Calculated densities of states near the Fermi level for crystals of space group R-3m

We used SIESTA 5.4.2 with BLYP to calculate the densities of states near the Fermi level of 13 crystals of space group R-3m, and the table summarizes what came out. Before the calculations, the structures were relaxed with a different method, PBEsol. The mean atomic mass listed in the table is taken from the formula rather than from the calculations.

| crystal | DOS within 0.2 eV of the Fermi level (states/eV per atom) | mean atomic mass (u) |
|---|---|---|
| TiVO4 | 0.5 | 27 |
| CoCuSi4 | 0.3 | 39 |
| Zr2Ti3N5 | 0.4 | 40 |
| TiTaO4 | 0.7 | 49 |
| FeNi | 0.8 | 57 |
| CoNi | 1.1 | 59 |
| NiCu | 0.9 | 61 |
| CoAg | 1.1 | 83 |
| Ta4MoC5 | 0.4 | 88 |
| IrRu3 | 1.0 | 124 |
| NiPt | 1.4 | 127 |
| CuPt | 0.4 | 129 |
| Ag3Au | 0.2 | 130 |

Sorting the crystals by density of states near the Fermi level gives no clear ordering of the mean atomic mass. The 4 crystals that contain nickel have a mean density of states near the Fermi level of 1.1 states/eV per atom, compared with 0.6 states/eV per atom for the others.